The table lists the band gap, mean nearest-neighbour distance and energy above the bulk of 8 sheets that contain indium, calculated with rVV10 in the unnamed plane-wave code.

| crystal | band gap (eV) | mean nearest-neighbour distance (Å) | energy above the bulk (J/m²) |
|---|---|---|---|
| AlIn3Se4 | 1.53 | 2.5740 | 0.41 |
| InS | 1.48 | 2.5659 | 0.32 |
| InSe | 1.31 | 2.6959 | 0.31 |
| InGe2SbS5 | 0.93 | 2.6917 | 0.38 |
| InGeBiTe4 | 0.41 | 3.0236 | 0.43 |
| In2Bi2Sb2Te9 | 0.40 | 3.0338 | 0.44 |
| Al2InP3 | 0.00 | 2.5855 | 0.91 |
| Zn2In2S5 | 0.00 | 2.4247 | 0.77 |

Most crystals with a higher energy above the bulk show a smaller band gap. One exception is AlIn3Se4 against InSe: AlIn3Se4 has the higher energy above the bulk (0.41 J/m² against 0.31 J/m²), yet its band gap is larger (1.53 eV against 1.31 eV).